The table lists the minimum direct gap, lattice parameter a and density of 11 crystals of space group Fmmm, calculated with r2SCAN in VASP 6.6.1.

| crystal | minimum direct gap (eV) | a (Å) | density (g/cm³) |
|---|---|---|---|
| LaTaN2O | 1.10 | 7.9159 | 9.2 |
| In2TeSe | 0.20 | 7.0490 | 5.8 |
| In2TeS | 0.20 | 6.9848 | 5.4 |
| GaInTeS | 0.36 | 6.9509 | 5.1 |
| Cs2PdPt2Se4 | 1.00 | 6.7326 | 6.7 |
| Sc2AlIn3N6 | 1.72 | 6.4226 | 6.5 |
| Rb2Pt3S4 | 1.74 | 6.4085 | 6.4 |
| Cs2Pd2PtS4 | 1.57 | 6.3039 | 5.4 |
| HfSiGe2Sn4O16 | 2.13 | 6.1531 | 6.9 |
| Rb2Ni3S4 | 1.18 | 5.8640 | 3.9 |
| SnSiO4 | 3.08 | 5.5347 | 2.6 |

Crystals with a larger lattice parameter a tend to have a smaller minimum direct gap. Rb2Pt3S4 departs from this trend: its lattice parameter a of 6.4085 Å exceeds the 5.8640 Å of Rb2Ni3S4, yet its minimum direct gap of 1.74 eV is larger than the 1.18 eV of Rb2Ni3S4. LaTaN2O and In2TeS break the trend as well: the lattice parameter a of LaTaN2O is larger (7.9159 Å against 6.9848 Å), while its minimum direct gap is larger (1.10 eV against 0.20 eV). The mean minimum direct gap is 0.25 eV among the 3 crystals that contain tellurium and 1.69 eV among the others.